**Calculated volume per atom and density of crystals of four elements**

For 11 crystals of four elements, the volume per atom and density were calculated with PBE, using VASP. The values are collected below. The mean atomic mass is read off the formula, so it does not depend on the calculations.

```
crystal             volume per atom (Å³)  mean atomic mass (u)  density (g/cm³)
Rb2Tl4HgSn (I-42m)                 37.46                 163.5            7.246
Na3YbGeSe (Cmmm)                   35.87                  65.6            3.037
Rb2AlAuBr6 (Fm-3m)                 31.69                  87.4            4.581
RbAg2SnSe4 (I-42m)                 29.34                  92.0            5.206
TaVTl6S8 (P-43m)                   29.16                 107.2            6.102
ScGaTeSe2 (P-6m2)                  25.61                  80.0            5.190
Mg2ZnTeS2 (Cmmm)                   22.36                  51.0            3.784
Zn9BeCd2S12 (Cm)                   20.58                  50.3            4.058
BeCu2SiS4 (I-42m)                  16.93                  36.6            3.585
TiBe3AlB4 (P6/mmm)                 15.35                  16.1            1.744
AgPtC2N2 (Immm)                    14.57                  59.2            6.743
```

- The density ranges from 1.744 g/cm³ for TiBe3AlB4 up to 7.246 g/cm³ for Rb2Tl4HgSn.
- In most cases a crystal whose mean atomic mass is higher than another's also has a density that is higher.
- This does not hold for Na3YbGeSe against Zn9BeCd2S12. With 65.6 u its mean atomic mass is higher than the 50.3 u of Zn9BeCd2S12, but its density is lower: 3.037 g/cm³ compared with 4.058 g/cm³.
- The density of Na3YbGeSe is lower than that of Zn9BeCd2S12 even though its atoms are heavier. The reason is that they take up more room, 35.87 Å³ per atom against 20.58 Å³. Density is mean atomic mass divided by volume per atom, so the extra volume more than offsets the extra mass.
- The same holds for Rb2AlAuBr6 against AgPtC2N2. With 87.4 u, the mean atomic mass of Rb2AlAuBr6 is higher than that of AgPtC2N2 (59.2 u), and still the density of Rb2AlAuBr6, 4.581 g/cm³, is lower than that of AgPtC2N2, 6.743 g/cm³.
- Volume per atom: 31.69 Å³ for Rb2AlAuBr6, 14.57 Å³ for AgPtC2N2. This explains why Rb2AlAuBr6 is the less dense of the two although its atoms are heavier. Density is mass over volume, and here the volume wins.
- The 3 crystals that contain beryllium have a mean density of 3.129 g/cm³, the others one of 5.236 g/cm³.

Densities calculated with PBE are usually slightly too low, because the volumes come out slightly larger than measured.